This table gives calculated values of the substitution energy, distance to the site's neighbours and change in volume per atom for 15 point defects in crystals that contain tin. The calculations used LDA as implemented in VASP.

| crystal | crystal structure | defect | substitution energy (eV) | mean distance to neighbours (Å) | change in volume (%) |
|---|---|---|---|---|---|
| Ge3Sn | Pmn2_1 | Al-doped, cell of 32 atoms | 0.0 | 2.460 | −1.4 |
| SiGe4Sn3 | P-43m | Sb-doped, cell of 32 atoms | 0.7 | 2.657 | 0.8 |
| HfNiSn | half-Heusler | Sb-doped, cell of 24 atoms | 0.0 | 2.574 | 0.0 |
| SiGe3Sn2 | P3m1 | Sb-doped, cell of 24 atoms | 0.5 | 2.651 | 0.7 |
| AgAu2Sn | P-6m2 | Al-doped, cell of 32 atoms | −0.3 | 2.620 | −1.3 |
| Sn2SeS3 | P3m1 | As-doped, cell of 24 atoms | 1.5 | 2.706 | −0.4 |
| Si3Sn | R3m | Al-doped, cell of 28 atoms | 0.0 | 2.410 | −1.6 |
| Si3GeSnC3 | P3m1 | Ga-doped, cell of 32 atoms | −0.2 | 2.292 | −0.7 |
| SnO2 | P4_2/mnm | In-doped, +3% biaxial strain in the (001) plane, cell of 24 atoms | 2.3 | 2.143 | 0.6 |
| Ba2SrSn3O9 | P-3m1 | Cl-doped, cell of 30 atoms | 3.2 | 2.510 | 6.0 |
| PtSn2 | fluorite | Ni-doped, cell of 24 atoms | 0.9 | 2.700 | −1.4 |
| Si3Ge3Sn2 | P3m1 | Ga-doped, cell of 32 atoms | −0.2 | 2.432 | 0.0 |
| Zn2GeSnO6 | R3 | Au-doped, cell of 40 atoms | 5.1 | 2.134 | 2.3 |
| AuSn | NiAs type | Pb-doped, cell of 32 atoms | 0.3 | 2.923 | 0.5 |
| SiGeSn2O8 | C2/m | Bi-doped, cell of 36 atoms | 3.5 | 2.153 | 2.4 |

Of the crystals in the table, Au-doped Zn2GeSnO6 has the highest substitution energy at 5.1 eV, and Al-doped AgAu2Sn has the lowest, at −0.3 eV. Crystals with a higher substitution energy tend to have a larger change in volume per atom as well. The trend does not hold everywhere. Compared with Sb-doped HfNiSn, Ni-doped PtSn2 has a higher substitution energy (0.9 eV against 0.0 eV), but its change in volume per atom is smaller (−1.4 % against 0.0 %). A mean substitution energy of 3.5 eV is found for the 4 crystals that contain oxygen, against 0.3 eV for all other entries. These are neutral defects, and the stated energies correspond to exchanging atoms with the pure elements.